## Table of formation energy and band gap for crystals that contain sodium

The table below contains 9 crystals that contain sodium, together with their formation energy and band gap as calculated in ABINIT with PBEsol. The mean atomic mass is given by the formula of each crystal and does not come from the calculations. Calculations of this sort leave open whether all these crystals can be made. Some of them have so far existed only on paper.

```
crystal     structure  formation energy (eV/atom)  band gap (eV)  mean atomic mass (u)
NaLi3Al4O8         C2                       -2.70            4.3                    17
NaLaHf2O6        Pmm2                       -3.31            3.7                    61
NaLuHf2O6        Pmm2                       -3.19            3.1                    65
Na3AgO3      P4_2/mnm                       -1.02            1.5                    32
NaSbTe2          R-3m                       -0.44            0.7                   100
NaSi        rock salt                        0.94            0.0                    26
NaLiTa2S6        Cmmm                       -0.95            0.0                    58
NaSr        CsCl type                        0.03            0.0                    55
NaLiFe2F6        Amm2                       -2.20            0.0                    26
```

- The formation energy broadly runs against the band gap: where the band gap is larger, the formation energy is mostly lower.
- One exception concerns NaSbTe2 and NaLiFe2F6. The band gap is larger for NaSbTe2 (0.7 eV) than for NaLiFe2F6 (0.0 eV), while the formation energy of NaSbTe2, at -0.44 eV/atom, is higher than that of NaLiFe2F6, at -2.20 eV/atom.
- The 4 crystals that contain oxygen have a mean band gap of 3.1 eV, while the others have a mean of 0.1 eV.